### A table of effective electron mass and band gap for crystals that contain aluminium

Here are the effective electron mass and band gap I calculated for 9 crystals that contain aluminium, using optB88-vdW as implemented in VASP 6.6.1. The geometries come from an earlier relaxation with PBE, not from these calculations. The mean atomic mass is listed only for reference, since it follows from the formula rather than from the calculations.

\begin{tabular}{lrrr}
\hline
crystal & electron mass (mₑ) & band gap (eV) & mean atomic mass (u) \\
\hline
TiAlRuBiO6 (R3) & 4.03 & 1.2 & 48.1 \\
Sc2Al3BN6 (P3m1) & 0.69 & 2.3 & 22.1 \\
LaYAl2O6 (P4/mmm) & 0.55 & 3.2 & 37.8 \\
Y2Sc2AlInN6 (C2) & 0.43 & 1.2 & 41.1 \\
LuAl3O6 (R3) & 0.39 & 5.1 & 35.2 \\
Sc2AlGaN4 (Pm) & 0.35 & 2.7 & 30.3 \\
Al3Ga2BN6 (P3m1) & 0.30 & 2.9 & 26.3 \\
ScAl2GaN4 (Pm) & 0.28 & 2.9 & 28.1 \\
Al7Sb3As4 (R3m) & 0.09 & 0.5 & 61.0 \\
\hline
\end{tabular}

- Of all the crystals in the table, TiAlRuBiO6 has the largest effective electron mass, at 4.03 mₑ, while Al7Sb3As4 has the smallest, at 0.09 mₑ.
- Sorting the table by effective electron mass does not bring the band gap into any recognisable order.
- Among the crystals that contain oxygen, of which there are 3, the mean effective electron mass comes to 1.66 mₑ. The other crystals have a mean of 0.36 mₑ.